Crystals of space group P3_121: band gaps

Using SIESTA with PBEsol, we calculated the band gaps of 8 crystals of space group P3_121. Here are the numbers. The crystal structures used here had been relaxed beforehand with PBE. The mean atomic mass is not a calculated result. It follows directly from the formula.

| crystal | band gap (eV) | mean atomic mass (u) |
|---|---|---|
| AlPO4 | 5.437 | 20.3 |
| GaPO4 | 4.270 | 27.4 |
| AlAsO4 | 3.550 | 27.7 |
| GaAsO4 | 2.891 | 34.8 |
| AlSbO4 | 2.571 | 35.5 |
| GaSbO4 | 2.087 | 42.6 |
| AlBiO4 | 1.178 | 50.0 |
| GaBiO4 | 0.936 | 57.1 |

The order by band gap is the exact reverse of the order by mean atomic mass for every crystal in the table. The largest band gap in the table belongs to AlPO4 (5.437 eV), and the smallest to GaBiO4 (0.936 eV).